Results for crystals that contain selenium: formation energy, density and minimum direct gap

This entry gives the calculated formation energy, density and minimum direct gap for 7 crystals that contain selenium, obtained with r2SCAN in the unnamed code. The formula of each crystal fixes its mean atomic mass, so this column is not a calculated result.

| crystal | formation energy (eV/atom) | mean atomic mass (u) | density (g/cm³) | minimum direct gap (eV) |
|---|---|---|---|---|
| Na3PSe4 (I-43m) | -0.908 | 51.98 | 3.54 | 1.538 |
| GaCu2BSe4 (I-4) | -0.371 | 65.44 | 5.63 | 1.291 |
| NaNbSe3 (R3c) | -0.891 | 70.56 | 4.69 | 1.014 |
| Cd2SeS (P4/nmm) | -0.694 | 83.96 | 6.44 | 1.077 |
| Cd6TeSe3S2 (P2) | -0.643 | 91.92 | 6.02 | 0.533 |
| MgCd4Te3Se2 (R3m) | -0.737 | 101.47 | 5.23 | 0.767 |
| Zn2HgTe2Se (P3m1) | -0.479 | 110.92 | 6.39 | 0.470 |

A higher formation energy generally goes along with a higher density in this table, although the trend is not strict. GaCu2BSe4 runs against this trend. Its formation energy is higher than that of Cd2SeS (-0.371 eV/atom against -0.694 eV/atom), yet its density is lower (5.63 g/cm³ against 6.44 g/cm³). Of all entries, GaCu2BSe4 has the highest formation energy (-0.371 eV/atom) and Na3PSe4 the lowest formation energy (-0.908 eV/atom). These calculations say nothing about whether every crystal listed here can be made, and some are known only on paper.